We calculated the mean nearest-neighbour distance and minimum direct gap of 6 crystals of three elements at the PBE+SOC level with the unnamed code. The values are listed in the table below.

```
crystal,mean nearest-neighbour distance (Å),minimum direct gap (eV)
HfSiC2 (P6_3mc),1.96,1.00
TiNiSi (half-Heusler),2.42,1.31
TiPdSi (half-Heusler),2.54,1.47
TiPtSi (half-Heusler),2.55,1.60
CsSnF3 (cubic perovskite),2.60,1.44
NaCuTe (P4/nmm),2.88,0.43
```

TiPtSi shows the largest minimum direct gap of all entries, 1.60 eV. At the other end of the range lies NaCuTe, with 0.43 eV. For the crystals considered here, knowing the minimum direct gap gives little indication of the mean nearest-neighbour distance. Taking the 3 entries that contain titanium separately, we obtain a mean minimum direct gap of 1.46 eV, against 0.96 eV for the rest of the table.